Table of band gap, work function and mean nearest-neighbour distance for films with (11-20) faces

The table below gives the band gap, work function and mean nearest-neighbour distance of 17 films with (11-20) faces, calculated with r2SCAN in the unnamed code.

| crystal | crystal structure | film | band gap (eV) | work function (eV) | mean nearest-neighbour distance (Å) |
|---|---|---|---|---|---|
| ThLa2Cd6(11-20) | – | 8 Å, La at the surface | 0.00 | 3.73 | 3.04 |
| AgPtBi2(11-20) | P-3m1 | 8.9 Å | 0.00 | 4.36 | 2.78 |
| Mg2Al21Ag5(11-20) | – | 10 Å, Mg at the surface | 0.00 | 3.77 | 2.75 |
| Sc4GaPt3(11-20) | R-3m | 11.6 Å | 0.00 | 3.76 | 2.74 |
| NiTe(11-20) | NiAs type | 4.0 Å | 0.00 | 4.44 | 2.50 |
| Al6Ni2CuPt(11-20) | P3m1 | 6.1 Å | 0.00 | 4.76 | 2.42 |
| MoP(11-20) | WC type | 11.2 Å | 0.00 | 4.59 | 2.42 |
| CoNiAs2(11-20) | P-3m1 | 3.6 Å | 0.00 | 4.97 | 2.30 |
| WMo2C3(11-20) | P-6m2 | 8.6 Å | 0.00 | 4.41 | 2.13 |
| HfWN2(11-20) | P-6m2 | 7.3 Å | 0.00 | 4.34 | 2.11 |
| MoN(11-20) | P6_3/mmc | 5.7 Å | 0.00 | 4.19 | 2.07 |
| Nb3VC2(11-20) | P3m1 | 7.7 Å | 0.00 | 3.34 | 2.07 |
| ZrWC2(11-20) | P-6m2 | 4.6 Å | 0.00 | 3.80 | 2.04 |
| TiCrC2(11-20) | R-3m | 8.8 Å | 0.00 | 4.42 | 1.99 |
| MoSiC2(11-20) | P6_3mc | 7.7 Å | 0.00 | 4.59 | 1.88 |
| SiC(11-20) | R-3m | 4.6 Å | 0.00 | 4.42 | 1.64 |
| WN2(11-20) | P-6m2 | 7.2 Å | 0.00 | 3.80 | 1.59 |

The mean nearest-neighbour distance is largest for ThLa2Cd6(11-20) and smallest for WN2(11-20), at 3.04 Å and 1.59 Å. Across these crystals, the work function and the mean nearest-neighbour distance vary without any clear relation to each other.